### Density of states near the Fermi level, outward shift of the neighbours and maximum shift of a host atom results for platinum vacancies

Calculations with PBEsol in VASP 6.6.1 were carried out for 10 platinum vacancies. The table lists the resulting density of states near the Fermi level, outward shift of the neighbours and maximum shift of a host atom.

| crystal | crystal structure | defect | DOS within 0.4 eV of the Fermi level (states/eV per atom) | mean outward shift of neighbours (Å) | max. shift of a host atom (Å) |
|---|---|---|---|---|---|
| Ni3Pt3Sb2 | P-4m2 | Pt vacancy (next to 6 Ni, 2 Pt and 4 Sb), cell of 31 atoms | 0.782 | −0.07 | 0.513 |
| PtTe | R-3m | Pt vacancy, cell of 27 atoms | 0.457 | −0.33 | 0.402 |
| PtSi | Pnma | Pt vacancy, cell of 31 atoms | 0.255 | −0.10 | 0.236 |
| Pt2SiGe | Pmma | Pt vacancy (next to 2 Ge and 4 Si), cell of 31 atoms | 0.231 | −0.03 | 0.166 |
| TiPt | Pmma | Pt vacancy, cell of 31 atoms | 1.026 | −0.03 | 0.122 |
| Al2PtRh | P4/mmm | Pt vacancy, −2.25% biaxial strain in the (001) plane, cell of 31 atoms | 0.429 | −0.08 | 0.082 |
| Cu5Pt | Cmmm | Pt vacancy, cell of 35 atoms | 0.340 | −0.05 | 0.073 |
| AgPt | R-3m | Pt vacancy, cell of 31 atoms | 0.492 | −0.03 | 0.068 |
| YInPt | P-62m | Pt vacancy (next to 3 In and 6 Y), cell of 26 atoms | 0.629 | 0.02 | 0.061 |
| Al2Pt | antifluorite | Pt vacancy, cell of 47 atoms | 0.375 | −0.01 | 0.038 |

The data showed no consistent trend between the density of states near the Fermi level and the outward shift of the neighbours.